### Table of surface energy and mean nearest-neighbour distance, films with (010) faces

For 9 films with (010) faces, the surface energy and mean nearest-neighbour distance were calculated with PET-OMAD-S in UPET. The values are given below.

| crystal | crystal structure | film | surface energy (J/m²) | mean nearest-neighbour distance (Å) |
|---|---|---|---|---|
| ZrHfN2(010) | C2/m | 4.8 Å | 2.93 | 2.1959 |
| ZrTiN2(010) | C2/m | 6.2 Å | 2.86 | 2.0425 |
| Zr5HfN6(010) | C2/m | 14.5 Å | 2.77 | 2.2088 |
| ZrSi(010) | Pnma | 9.4 Å | 1.97 | 2.5518 |
| ZrHf2CN2(010) | Imm2 | 4.6 Å | 1.61 | 2.1599 |
| AlIn2P3(010) | Cc | 12.2 Å | 0.83 | 2.4099 |
| BaS2(010) | C2/c | 9.4 Å | 0.58 | 2.4148 |
| SrCl2(010) | Pnnm | 6.6 Å | 0.25 | 2.7961 |
| SnPb4Te2S3(010) | I4mm | 12.5 Å | 0.15 | 2.8148 |

The mean nearest-neighbour distance and the surface energy tend to move in opposite directions. An exception is Zr5HfN6(010): its mean nearest-neighbour distance is larger than that of ZrHf2CN2(010) (2.2088 Å against 2.1599 Å), yet its surface energy is higher (2.77 J/m² against 1.61 J/m²).